This data set holds 16 crystals of space group R3 that contain oxygen with their elastic constant C11, bulk modulus and mean nearest-neighbour distance, all calculated with PET-OMat-S using UPET. Whether every crystal in this data set can be made was not shown by these calculations. Some are known only on paper.

```
crystal	C11 (GPa)	bulk modulus (GPa)	mean nearest-neighbour distance (Å)
Ag6WSiO8	56.7	47.54	1.91
CdCo2SnO6	260.8	152.21	1.97
Ti2MnPbO6	238.0	115.04	1.97
Li2ZrWO6	219.3	122.95	1.97
Cr2BiAsO6	224.2	118.45	1.99
FeNi2TeO6	261.1	151.10	2.00
AlRu2BiO6	270.0	188.80	2.00
ScFe2RuO6	279.9	187.20	2.01
SrFeSnAsO6	153.3	77.90	2.01
NaLiHfWO6	210.9	109.73	2.02
Sc2AlBiO6	276.3	159.13	2.02
ScAlBi2O6	229.2	111.80	2.04
LiHf2FeO6	256.3	135.45	2.04
Sc2FeBiO6	260.3	143.21	2.08
ScFeBi2O6	205.8	103.13	2.09
NaFeBi2O6	181.1	97.85	2.12
```

Of all entries, AlRu2BiO6 had the highest bulk modulus, at 188.80 GPa, and Ag6WSiO8 the lowest, at 47.54 GPa. Where the elastic constant C11 was higher, the bulk modulus was mostly higher too. Ti2MnPbO6 and Li2ZrWO6 did not fit this. The elastic constant C11 of Ti2MnPbO6 was higher (238.0 GPa against 219.3 GPa), but its bulk modulus, 115.04 GPa, was lower than the 122.95 GPa of Li2ZrWO6.